Crystals that contain zirconium compared by densities of states near the Fermi level

The table lists densities of states near the Fermi level for 18 crystals that contain zirconium, calculated with PBE in VASP 6.6.1. All crystal structures had been relaxed with r2SCAN before these calculations. Unlike the other columns, the mean atomic mass is fixed by the formula alone.

```
crystal	mean atomic mass (u)	DOS within 0.2 eV of the Fermi level (states/eV per atom)
Sr2ZrNbO6 (P4/mmm)	45.5	0.22
ZrTa4N5 (P-6m2)	88.5	0.23
ZrReSi (P-62m)	101.8	0.27
Zr5C2N3 (C2/m)	52.2	0.28
Zr2HfTiN4 (Pmm2)	58.1	0.29
ZrZnSi (P-62m)	61.6	0.31
ZrTi3Si4 (Pm)	43.4	0.32
Zr3NbN4 (P4/mmm)	52.8	0.36
ZrHf2TiN4 (P4mm)	69.0	0.37
ZrHf2NbN4 (Cmmm)	74.6	0.37
ZrHfTi2N4 (P4mm)	52.7	0.40
ZrRuSi (P-62m)	73.5	0.46
ZrTiVN3 (P3m1)	38.7	0.52
Zr2TiPdSi4 (Pm)	56.1	0.54
ZrTi3Si4 (Pmmm)	43.4	0.55
ZrTiW2N4 (I-4m2)	70.3	0.55
ZrTiMo2N4 (P4mm)	48.4	0.63
Zr3Sn (Pm-3n)	98.1	1.42
```

Of all entries, Zr3Sn reaches the highest density of states near the Fermi level, 1.42 states/eV per atom, while Sr2ZrNbO6 has the lowest density of states near the Fermi level, 0.22 states/eV per atom. No consistent trend links density of states near the Fermi level and mean atomic mass in these data.